## Computed data for crystals of space group Imma that contain oxygen: effective hole mass, effective electron mass, band gap and lattice parameter a

We calculated the effective hole mass, effective electron mass, band gap and lattice parameter a of 12 crystals of space group Imma that contain oxygen with r2SCAN in VASP 6.6.1. The table collects the results.

```
crystal    hole mass (mₑ)  electron mass (mₑ)  band gap (eV)   a (Å)
LiBiTeO6              3.2                0.37            0.7  7.2784
LiTaTeO6              1.3                0.64            3.0  7.2021
BaHfSn2O7             1.0                0.34            2.8  7.1771
Sr3SiO                0.1                0.14            0.4  7.1160
BaTi2SnO7             0.7                0.47            1.7  6.9207
BaHfTi2O7             0.7                0.95            3.0  6.8913
Ca3SiO                0.1                0.08            0.3  6.6506
Al2CdS2O2             0.6                0.31            1.7  6.4408
ZnCdSiO4              1.1                0.30            2.3  5.9155
Be4SO3                0.8                0.55            4.8  5.7535
BaLiCuO2              1.0                0.51            2.4  5.4860
AlInO3                1.5                0.31            2.5  5.2476
```

BaHfTi2O7 has the largest effective electron mass in the table (0.95 mₑ), and Ca3SiO has the smallest effective electron mass (0.08 mₑ). Crystals with a larger band gap tend to have a larger effective electron mass. Against this tendency, AlInO3 has a larger band gap than BaTi2SnO7 (2.5 eV and 1.7 eV) and still a smaller effective electron mass (0.31 mₑ and 0.47 mₑ).